# Density, mean nearest-neighbour distance and band gap of crystals of space group P3m1

For 8 crystals of space group P3m1, the density, mean nearest-neighbour distance and band gap were calculated with WC, using Quantum ESPRESSO. The results are gathered in the table below.

<table>
<tr><th>crystal</th><th>density (g/cm³)</th><th>mean nearest-neighbour distance (Å)</th><th>band gap (eV)</th></tr>
<tr><td>ZrNbN2</td><td>6.3</td><td>2.0361</td><td>0.00</td></tr>
<tr><td>LaScO3</td><td>5.7</td><td>2.1774</td><td>3.55</td></tr>
<tr><td>WMoSiC</td><td>10.7</td><td>2.2838</td><td>0.00</td></tr>
<tr><td>Al2InP3</td><td>3.3</td><td>2.3952</td><td>1.16</td></tr>
<tr><td>Al2InAs3</td><td>4.5</td><td>2.4768</td><td>0.82</td></tr>
<tr><td>NiIrRu2</td><td>14.5</td><td>2.5681</td><td>0.00</td></tr>
<tr><td>Al2InSb3</td><td>4.8</td><td>2.6868</td><td>0.66</td></tr>
<tr><td>Al2InBi3</td><td>6.5</td><td>2.7728</td><td>0.00</td></tr>
</table>

There is a tendency in the table for the band gap to be smaller where the density is higher. LaScO3 and Al2InAs3 are one example that goes against this tendency. LaScO3 has the higher density (5.7 g/cm³ against 4.5 g/cm³), but its band gap is larger: 3.55 eV against 0.82 eV. The series Al2InP3 1.16 eV, Al2InAs3 0.82 eV, Al2InSb3 0.66 eV, Al2InBi3 0.00 eV differs in a single element, taken further down the same group each time. Along it the band gap drops at every step.